**The maximum atomic spin moment and gap between filled and empty levels of indium vacancies from calculations**

We use VASP with PBE to calculate the maximum atomic spin moment and gap between filled and empty levels of 8 indium vacancies. The table shows the results.

| crystal | crystal structure | defect | max. spin moment of an atom (μB) | gap between filled and empty levels (eV) |
|---|---|---|---|---|
| Al2Ga3In3N8 | Cm | In vacancy (site 3 of 3), cell of 31 atoms | 0.491 | 0.03 |
| InAlN2 | Pmc2_1 | In vacancy, cell of 31 atoms | 0.433 | 0.15 |
| GaInO3 | R-3 | In vacancy, cell of 39 atoms | 0.413 | 0.00 |
| GaIn5N6 | P3m1 | In vacancy (site 2 of 5), cell of 35 atoms | 0.507 | 0.00 |
| Al2GaIn3N6 | Cm | In vacancy (site 1 of 3), cell of 35 atoms | 0.436 | 0.07 |
| GaIn2N3 | P3m1 | In vacancy (site 3 of 4), cell of 35 atoms | 0.486 | 0.00 |
| GaInSbAs | R3m | In vacancy, cell of 27 atoms | 0.211 | 0.00 |
| Ga3InN4 | P6_3mc | In vacancy, cell of 31 atoms | 0.504 | 0.04 |

In this table, the gap between filled and empty levels and the maximum atomic spin moment show no clear relation.